## Effective electron mass, minimum direct gap, mean nearest-neighbour distance and formation energy of crystals of space group P3m1

Listed here are 10 crystals of space group P3m1 with their effective electron mass, minimum direct gap, mean nearest-neighbour distance and formation energy, calculated at the LDA level using SIESTA 5.4.2.

\begin{tabular}{lrrrr}
\hline
crystal & electron mass (mₑ) & minimum direct gap (eV) & mean nearest-neighbour distance (Å) & formation energy (eV/atom) \\
\hline
Mo2TeSe3 & 0.526 & 1.1 & 2.5639 & -0.583 \\
ScAlInN3 & 0.506 & 2.2 & 2.1572 & -1.420 \\
Li3Ag3I5Br & 0.402 & 1.5 & 2.9066 & -1.039 \\
YScGaN3 & 0.346 & 1.7 & 2.2232 & -1.722 \\
CuAgCl2 & 0.220 & 0.6 & 2.3040 & -0.507 \\
Mg3Zn3Te5Se & 0.179 & 1.0 & 2.6406 & -0.544 \\
Mg5HgTe3S3 & 0.166 & 0.4 & 2.5619 & -0.942 \\
LiInS2 & 0.164 & 0.6 & 2.3766 & -0.988 \\
Zn3TeS2 & 0.123 & 0.3 & 2.3349 & -0.662 \\
Ga3InSe2S2 & 0.116 & 0.9 & 2.4367 & -0.648 \\
\hline
\end{tabular}

The minimum direct gap is largest for ScAlInN3 and smallest for Zn3TeS2, with values of 2.2 eV and 0.3 eV. Crystals with a larger effective electron mass mostly have a larger minimum direct gap as well. Compared with Ga3InSe2S2, Mg5HgTe3S3 has a larger effective electron mass, 0.166 mₑ against 0.116 mₑ. Its minimum direct gap, however, is smaller: 0.4 eV for Mg5HgTe3S3 and 0.9 eV for Ga3InSe2S2. Crystals that contain sulfur, of which there are 4, average 0.6 eV in minimum direct gap, while the others average 1.4 eV. These calculations say nothing about whether every crystal listed can be made, and some exist only on paper.